Below are the mean nearest-neighbour distance and density of 10 crystals that contain silicon. They were calculated with LDA. The program was CP2K. Unlike the other columns, the mean atomic mass does not come from the calculations. It is read off the formula. Whether each of these crystals can be made is not shown by these calculations. Some have so far existed only on paper.

\begin{tabular}{lrrrr}
\hline
crystal & structure & mean nearest-neighbour distance (Å) & density (g/cm³) & mean atomic mass (u) \\
\hline
Mg2SiO4 & I4/mmm & 1.802 & 3.712 & 20.1 \\
YScSi2O7 & C2 & 1.712 & 3.896 & 27.5 \\
Si5GeSnC5 & Cm & 1.936 & 4.413 & 32.7 \\
Si3Ge & P-4m2 & 2.346 & 3.246 & 39.2 \\
NaGaSi & P4/nmm & 2.723 & 3.347 & 40.3 \\
SiPbO3 & cubic perovskite & 1.987 & 9.511 & 56.7 \\
Si5Ge6Pb & Cm & 2.388 & 4.976 & 65.3 \\
Si7Sn9 & Cm & 2.533 & 4.937 & 79.1 \\
Si3Ge6SnPb2 & P31m & 2.472 & 5.989 & 87.8 \\
In2Ag2Si & Cm & 2.750 & 8.186 & 94.7 \\
\hline
\end{tabular}

No crystal in the table has a mean nearest-neighbour distance above that of In2Ag2Si, which is 2.750 Å. None has a mean nearest-neighbour distance below that of YScSi2O7, which is 1.712 Å. Where the mean atomic mass is higher, the mean nearest-neighbour distance is usually larger too. Si5Ge6Pb and NaGaSi go against this tendency. The mean atomic mass of Si5Ge6Pb is higher, at 65.3 u against 40.3 u. Yet its mean nearest-neighbour distance is smaller, at 2.388 Å against 2.723 Å.